This table gives calculated values of density of states near the Fermi level and substitution energy for 18 point defects in crystals that contain titanium. The calculations were done with PBEsol in VASP 6.6.1.

| crystal | crystal structure | defect | DOS within 0.4 eV of the Fermi level (states/eV per atom) | substitution energy (eV) |
|---|---|---|---|---|
| TiPd2 | I4/mmm | Hf-doped, cell of 27 atoms | 0.64 | -0.45 |
| Ti6AlInC2 | P4/mmm | Si-doped, cell of 40 atoms | 0.68 | -0.36 |
| Ti2CuAuSi4 | P-4m2 | Hf-doped, cell of 32 atoms | 0.43 | -0.03 |
| TiSi2 | Cmcm | Al-doped, cell of 30 atoms | 0.27 | 0.25 |
| TiTaSi2 | P-6m2 | Ga-doped, cell of 36 atoms | 0.50 | 0.40 |
| TiNbSi4 | Amm2 | Ta-doped, cell of 30 atoms | 0.42 | 0.97 |
| Ti2AlC | P6_3/mmc | P-doped, cell of 32 atoms | 0.43 | 0.99 |
| TiNbCN | P4/mmm | W-doped, cell of 32 atoms | 0.39 | 1.49 |
| Ti2CN | R-3m | P-doped, cell of 28 atoms | 0.33 | 1.62 |
| Ti3TaSi4 | Pmmm | Sn-doped, cell of 32 atoms | 0.58 | 1.67 |
| TiRu3O8 | Cmmm | N-doped, cell of 24 atoms | 0.57 | 1.80 |
| TiH2 | fluorite | W-doped, cell of 48 atoms | 0.44 | 2.01 |
| TiMo3C2N2 | P-3m1 | Se-doped, cell of 32 atoms | 0.35 | 2.08 |
| TiN | rock salt | Mn-doped, cell of 32 atoms | 0.45 | 3.61 |
| Ti8CN3 | P-4m2 | B-doped, cell of 24 atoms | 0.63 | 3.97 |
| TiMo3N4 | P-6m2 | Sb-doped, cell of 32 atoms | 0.42 | 4.80 |
| Zr2HfTi2NbN6 | Amm2 | Sn-doped, cell of 24 atoms | 0.40 | 6.33 |
| Hf2Ti6CN7 | I4/mmm | Sn-doped, cell of 32 atoms | 0.40 | 6.48 |

The highest substitution energy in this table is that of Sn-doped Hf2Ti6CN7, 6.48 eV, while the lowest is that of Hf-doped TiPd2, -0.45 eV. Knowing the substitution energy of a crystal in this table tells us little about its density of states near the Fermi level. The mean substitution energy is 3.80 eV for the 8 crystals that contain nitrogen, and 0.72 eV for those that do not. All defects here are neutral. Their energies refer to atoms exchanged with the pure elements.